The table below lists the elastic constant C13, mean nearest-neighbour distance, bulk modulus and elastic constant C11 of 11 crystals of space group R3m that contain arsenic, as calculated with PET-MAD-S 1.6 in UPET 0.3.1.

```json
[
  {"crystal": "In5As4P", "C13 (GPa)": 34.6, "mean nearest-neighbour distance (Å)": 2.615, "bulk modulus (GPa)": 57.28, "C11 (GPa)": 96.38},
  {"crystal": "Al7As5P2", "C13 (GPa)": 34.3, "mean nearest-neighbour distance (Å)": 2.421, "bulk modulus (GPa)": 70.74, "C11 (GPa)": 134.42},
  {"crystal": "Al3Ga4Sb3As4", "C13 (GPa)": 29.4, "mean nearest-neighbour distance (Å)": 2.502, "bulk modulus (GPa)": 58.48, "C11 (GPa)": 108.37},
  {"crystal": "Al3B2As2P3", "C13 (GPa)": 43.2, "mean nearest-neighbour distance (Å)": 2.183, "bulk modulus (GPa)": 94.67, "C11 (GPa)": 176.36},
  {"crystal": "Al4InAs3P2", "C13 (GPa)": 34.7, "mean nearest-neighbour distance (Å)": 2.439, "bulk modulus (GPa)": 68.94, "C11 (GPa)": 126.69},
  {"crystal": "Al3In2As3P2", "C13 (GPa)": 34.6, "mean nearest-neighbour distance (Å)": 2.464, "bulk modulus (GPa)": 66.30, "C11 (GPa)": 119.31},
  {"crystal": "Al3GaIn4Sb4As4", "C13 (GPa)": 28.4, "mean nearest-neighbour distance (Å)": 2.554, "bulk modulus (GPa)": 52.05, "C11 (GPa)": 92.11},
  {"crystal": "MgSnAsP", "C13 (GPa)": 29.6, "mean nearest-neighbour distance (Å)": 2.552, "bulk modulus (GPa)": 51.76, "C11 (GPa)": 86.99},
  {"crystal": "Ga7Sb6As", "C13 (GPa)": 24.6, "mean nearest-neighbour distance (Å)": 2.610, "bulk modulus (GPa)": 51.16, "C11 (GPa)": 97.04},
  {"crystal": "In4AsP2N", "C13 (GPa)": 42.0, "mean nearest-neighbour distance (Å)": 2.419, "bulk modulus (GPa)": 70.62, "C11 (GPa)": 113.69},
  {"crystal": "Ga5As4P", "C13 (GPa)": 29.5, "mean nearest-neighbour distance (Å)": 2.425, "bulk modulus (GPa)": 65.57, "C11 (GPa)": 129.27}
]
```

If the crystals are compared pairwise, the one with the higher bulk modulus mostly has the smaller mean nearest-neighbour distance. If In5As4P is compared with MgSnAsP, the tendency is seen to be reversed. The bulk modulus of In5As4P (57.28 GPa) is higher than that of MgSnAsP (51.76 GPa), whereas its mean nearest-neighbour distance (2.615 Å) is larger than that of MgSnAsP (2.552 Å). The mean nearest-neighbour distance ranges from 2.183 Å for Al3B2As2P3 to 2.615 Å for In5As4P.